Crystals with the fluorite structure: lattice parameter a, minimum optical phonon frequency and elastic constant C11

Here we collect 10 crystals with the fluorite structure. For each one the table gives the lattice parameter a, minimum optical phonon frequency and elastic constant C11, calculated with r2SCAN using the unnamed code.

| crystal | a (Å) | min. optical phonon at Γ (cm⁻¹) | C11 (GPa) |
|---|---|---|---|
| LuH2 | 4.9929 | 975.6 | 166 |
| ZrO2 | 5.0893 | 243.1 | 564 |
| NiSi2 | 5.3837 | 318.2 | 208 |
| CdF2 | 5.3885 | 223.7 | 191 |
| HgF2 | 5.5468 | 191.6 | 159 |
| LaH2 | 5.6660 | 807.3 | 94 |
| LiGa2 | 5.8938 | 105.3 | 49 |
| PbF2 | 5.9205 | 104.7 | 113 |
| SiGe2 | 6.1386 | 136.3 | 62 |
| ZnIn2 | 6.5410 | 100.9 | 72 |

The highest elastic constant C11 in the table belongs to ZrO2 (564 GPa). The lowest elastic constant C11 belongs to LiGa2 (49 GPa). Crystals with a larger lattice parameter a tend to have a lower elastic constant C11, though not in every case. Not every pair follows this. For NiSi2 the lattice parameter a is 5.3837 Å and the elastic constant C11 is 208 GPa. For LuH2 they are 4.9929 Å and 166 GPa. So the larger lattice parameter a here comes with the higher elastic constant C11.